## Crystals that contain zinc: band gaps

The workflow computed band gaps for 9 crystals that contain zinc. It used vdW-DF3-opt1 as the method and Quantum ESPRESSO 7.5 as the program. The results are collected in the following table. The crystal structures were relaxed beforehand with r2SCAN. Mean atomic masses are taken from the chemical formulas. They are not outputs of the calculations.

| crystal | structure | mean atomic mass (u) | band gap (eV) |
|---|---|---|---|
| MgZnSe2 | R3m | 61.9 | 1.49 |
| ZnCu2GeSe4 | I-42m | 72.6 | 0.00 |
| MgZnTe2 | R3m | 86.2 | 1.23 |
| ZnS | R3m | 48.7 | 1.99 |
| ZnSnAs2 | I-42d | 83.5 | 0.00 |
| MgZnS2 | R3m | 38.5 | 2.30 |
| Cu2ZnSnSe4 | I-42m | 78.4 | 0.00 |
| ZnCu2GeSe2S2 | Pmn2_1 | 60.9 | 0.20 |
| ZnSnSb2 | I-42d | 106.9 | 0.00 |

Crystals with a higher mean atomic mass mostly have a smaller band gap. The tendency does not hold for every pair. For MgZnTe2, the mean atomic mass is higher than for ZnCu2GeSe4 (86.2 u and 72.6 u), but the band gap is larger (1.23 eV and 0.00 eV). Averaged over the 3 crystals that contain magnesium, the band gap is 1.67 eV. Averaged over the others, it is 0.36 eV.